## Computed elastic constant C44 and shear modulus for crystals that contain carbon

Calculated values of elastic constant C44 and shear modulus for 14 crystals that contain carbon are collected in the table. All calculations used PBE and were run in the unnamed code.

| crystal | structure | C44 (GPa) | shear modulus (GPa) |
|---|---|---|---|
| ZrSiC2 | P6_3mc | 21 | 47 |
| Sc2Ni3Ru3C2 | P-4m2 | 16 | 47 |
| WC | wurtzite | 38 | 65 |
| Ti2C | Fd-3m | 115 | 80 |
| GePbC2 | P3m1 | 70 | 86 |
| Ti2Mo2CN | I-4m2 | 84 | 90 |
| SiSnC2 | R3m | 98 | 114 |
| LaB5C | P4mm | 98 | 132 |
| ZrHfCN | P3m1 | 106 | 142 |
| Ta2C | P-31m | 151 | 143 |
| ZrNbCN | P3m1 | 109 | 148 |
| ZrC | rock salt | 153 | 162 |
| Nb3CN2 | P-6m2 | 156 | 182 |
| SiC7 | P3m1 | 285 | 334 |

Ordered by elastic constant C44, the crystals fall roughly into the same order of shear modulus. The trend does not hold for Ti2C relative to LaB5C. The elastic constant C44 is higher for Ti2C (115 GPa) than for LaB5C (98 GPa), while the shear modulus is lower for Ti2C (80 GPa) than for LaB5C (132 GPa). At the top of the elastic constant C44 scale stands SiC7 with 285 GPa, at the bottom Sc2Ni3Ru3C2 with 16 GPa.